## Formation energy and band gap computed for a set of crystals of space group R3 that contain nitrogen

This table collects calculated formation energy and band gap for 6 crystals of space group R3 that contain nitrogen, obtained with r2SCAN in VASP. The mean atomic mass is given by the composition and needs no calculation.

```
crystal     formation energy (eV/atom)  band gap (eV)  mean atomic mass (u)
Zr3Ge3N8                        −0.816           2.59                 43.12
Ga3PN2                          −0.392           0.49                 44.69
In5BN6                          −0.110           0.45                 55.75
Ga3AsN2                         −0.285           0.00                 52.02
ZrHf3Mo2N6                      −1.222           0.00                 75.22
Ga3SbN2                         −0.080           0.00                 59.82
```

The 3 crystals that contain gallium have a mean band gap of 0.16 eV. The others have a mean band gap of 1.01 eV. A higher mean atomic mass mostly goes with a smaller band gap in this table. An exception appears when In5BN6 is compared with Ga3AsN2. With a mean atomic mass of 55.75 u against 52.02 u, In5BN6 has the higher mean atomic mass, while its band gap (0.45 eV) is larger than that of Ga3AsN2 (0.00 eV).